The table below lists the change in volume per atom and distance to the site's neighbours of 8 point defects in crystals that contain molybdenum, all calculated with r2SCAN+D3(BJ) in the unnamed plane-wave code.

```
crystal    crystal structure                      defect  change in volume (%)  mean distance to neighbours (Å)
NbMoS4                    Cm                    16.7% Ta                   0.1                             2.44
Mo4Te3S5                P3m1   V-doped, cell of 48 atoms                  −0.5                             2.66
NbWMo2S8                  Pm  As-doped, cell of 36 atoms                  −0.2                             2.53
ZrMoN2                 P-6m2   O-doped, cell of 36 atoms                   0.3                             2.33
NbMoSeS3                P3m1   P-doped, cell of 24 atoms                  −0.4                             2.42
NbMo3S8                P-6m2                     12.5% P                  −0.3                             2.40
WMoTe2Se2               P3m1  Sb-doped, cell of 24 atoms                   3.5                             2.85
MoTeS                    R3m                      25% As                  −0.5                             2.52
```

The distance to the site's neighbours does not follow the change in volume per atom in any obvious way in this set.